# Calculated minimum direct gaps for crystals of space group Cm

Using VASP 6.6.1 and G0W0@PBEsol, the minimum direct gaps were calculated for 12 crystals of space group Cm, as listed in the table below. Before these calculations, all structures had been relaxed with PBEsol. Unlike the other columns, the mean atomic mass is not computed but simply read off from the formula.

```json
[
  {"crystal": "Ga2AsP", "minimum direct gap (eV)": 1.6, "mean atomic mass (u)": 61.34},
  {"crystal": "GaInP2", "minimum direct gap (eV)": 1.7, "mean atomic mass (u)": 61.62},
  {"crystal": "Al2In3SbAs4", "minimum direct gap (eV)": 0.8, "mean atomic mass (u)": 81.99},
  {"crystal": "ScAlGa2O6", "minimum direct gap (eV)": 5.3, "mean atomic mass (u)": 30.74},
  {"crystal": "Al3Ga2InN6", "minimum direct gap (eV)": 3.7, "mean atomic mass (u)": 34.94},
  {"crystal": "Tl2Ge2I3Br3", "minimum direct gap (eV)": 0.9, "mean atomic mass (u)": 117.44},
  {"crystal": "Tl3AsSe2S", "minimum direct gap (eV)": 0.8, "mean atomic mass (u)": 125.44},
  {"crystal": "ScInN2", "minimum direct gap (eV)": 2.3, "mean atomic mass (u)": 46.95},
  {"crystal": "Al3GaO6", "minimum direct gap (eV)": 5.6, "mean atomic mass (u)": 24.67},
  {"crystal": "Cs2Ge2I3Br3", "minimum direct gap (eV)": 0.9, "mean atomic mass (u)": 103.15},
  {"crystal": "Ge2TeS", "minimum direct gap (eV)": 0.6, "mean atomic mass (u)": 76.23},
  {"crystal": "Al2In3SbP4", "minimum direct gap (eV)": 1.4, "mean atomic mass (u)": 64.41}
]
```

The minimum direct gap ranges from 0.6 eV for Ge2TeS up to 5.6 eV for Al3GaO6. As a rule, the mean atomic mass goes down as the minimum direct gap goes up, though not in every case. Tl2Ge2I3Br3 and Ge2TeS go against this: Tl2Ge2I3Br3 has a minimum direct gap of 0.9 eV and Ge2TeS one of 0.6 eV, but the mean atomic mass is 117.44 u for Tl2Ge2I3Br3 and 76.23 u for Ge2TeS, so that of Tl2Ge2I3Br3 is higher.